Using the unnamed code at the PBE level, we calculated the longitudinal speed of sound and maximum zone-centre phonon frequency without LO shift of 11 crystals that contain fluorine. The values are listed below.

| crystal | structure | longitudinal speed of sound (km/s) | max. phonon at Γ, no LO shift (cm⁻¹) |
|---|---|---|---|
| SrClF | P4/nmm | 4.48 | 295 |
| K2MgFeF6 | C2/m | 5.27 | 430 |
| Pb2BrClF2 | P4mm | 2.72 | 267 |
| Hg2SnF6 | P-31m | 3.23 | 297 |
| Na2FeCoF6 | C2/m | 4.79 | 399 |
| CdF2 | fluorite | 4.61 | 285 |
| Li2SnF6 | P-31m | 4.96 | 531 |
| BaClF | P4/nmm | 3.83 | 269 |
| RbF | rock salt | 3.40 | 132 |
| NiSnPF | P4/mmm | 4.28 | 353 |
| CuSnPF | P4/mmm | 4.55 | 366 |

Of the crystals in the table, K2MgFeF6 has the highest longitudinal speed of sound (5.27 km/s) and Pb2BrClF2 the lowest longitudinal speed of sound (2.72 km/s). There is a general tendency for the maximum zone-centre phonon frequency without LO shift to rise with the longitudinal speed of sound: a higher longitudinal speed of sound mostly goes with a higher maximum zone-centre phonon frequency without LO shift. CdF2 and NiSnPF go against this tendency. The longitudinal speed of sound is higher for CdF2 (4.61 km/s) than for NiSnPF (4.28 km/s), whereas the maximum zone-centre phonon frequency without LO shift of CdF2, 285 cm⁻¹, is lower than that of NiSnPF, 353 cm⁻¹.